For 14 point defects in crystals that contain aluminium, we calculate the maximum gap near the Fermi level and change in volume per atom with PBEsol, running the calculations in the unnamed plane-wave code, and collect the results in the table below.

```
crystal,crystal structure,defect,max. gap near the Fermi level (eV),change in volume (%)
Al4SnO8,C2/m,8.33% Pb,1.80,5.0
AlGa3O6,R3,"Zr-doped, cell of 40 atoms",3.04,4.6
YAlO3,Pnma,4.17% P,3.34,4.3
Al2GaInP4,R3m,"Pb-doped, cell of 32 atoms",0.26,2.5
AlAs,zinc blende,6.25% Bi,1.04,2.1
AlIn4As2P3,R3m,"Se-doped, cell of 30 atoms",0.24,2.0
ZnAl2O4,spinel,12.5% Se,2.04,1.9
NbAlO4,C2/m,25% Ga,3.57,1.5
AlGa2In3N6,Cm,"Pb-doped, cell of 36 atoms",0.45,1.3
AlBiO3,R3c,"Ga-doped, cell of 40 atoms",2.83,1.1
AlGaIn2P4,Cm,"Ge-doped, −2% biaxial strain in the (001) plane, cell of 32 atoms",0.83,0.6
Al3InO6,R3,"Si-doped, cell of 40 atoms",3.30,0.3
Al4Ga3AsP6,R3m,"Ge-doped, cell of 42 atoms",0.68,0.2
Al2O3,R-3c,"Co-doped, cell of 70 atoms",2.76,-0.1
```

NbAlO4 with 25% Ga has the largest maximum gap near the Fermi level in the table, 3.57 eV, while Se-doped AlIn4As2P3 has the smallest, 0.24 eV. In these crystals, the maximum gap near the Fermi level does not follow the change in volume per atom in any clear way. Split the table in two: 8 crystals contain oxygen and average a maximum gap near the Fermi level of 2.83 eV, and the remaining ones average 0.58 eV.